The following table summarizes the volume per atom and density of 12 crystals of two elements, as calculated with VASP 6.6.1 at the TPSS level. The mean atomic mass is included for reference and is derived from the chemical formula rather than from the calculations.

| crystal | structure | mean atomic mass (u) | volume per atom (Å³) | density (g/cm³) |
|---|---|---|---|---|
| GaN | wurtzite | 41.87 | 11.59 | 6.0 |
| SnTe | CsCl type | 123.16 | 28.11 | 7.3 |
| PtSe2 | CdI2 type | 117.67 | 21.77 | 9.0 |
| PdTe | WC type | 117.01 | 22.48 | 8.6 |
| CuO | zinc blende | 39.77 | 11.48 | 5.8 |
| EuO2 | fluorite | 61.32 | 13.36 | 7.6 |
| PtTe | zinc blende | 161.34 | 27.08 | 9.9 |
| BAs | zinc blende | 42.87 | 13.90 | 5.1 |
| AgI | wurtzite | 117.39 | 36.45 | 5.3 |
| CoIr | WC type | 125.58 | 12.81 | 16.3 |
| NiO | zinc blende | 37.35 | 11.20 | 5.5 |
| ZnS | wurtzite | 48.72 | 20.13 | 4.0 |

Among the crystals considered, AgI has the largest volume per atom, at 36.45 Å³, while the smallest volume per atom, 11.20 Å³, is obtained for NiO. A tendency for the volume per atom to be larger in crystals whose mean atomic mass is higher can be seen in the table. Contrary to this tendency, CoIr has a higher mean atomic mass than PdTe (125.58 u against 117.01 u), while its volume per atom is smaller (12.81 Å³ against 22.48 Å³). Another deviation is observed for PtTe, whose mean atomic mass is higher than that of AgI (161.34 u versus 117.39 u). Nevertheless, the volume per atom obtained for PtTe, 27.08 Å³, is smaller than the 36.45 Å³ found for AgI. When the crystals are grouped, the 3 that contain oxygen show a mean volume per atom of 12.01 Å³, while the remainder show 21.59 Å³. A similar mean atomic mass does not imply a similar volume per atom, as shown by PdTe (117.01 u, 22.48 Å³) and AgI (117.39 u, 36.45 Å³).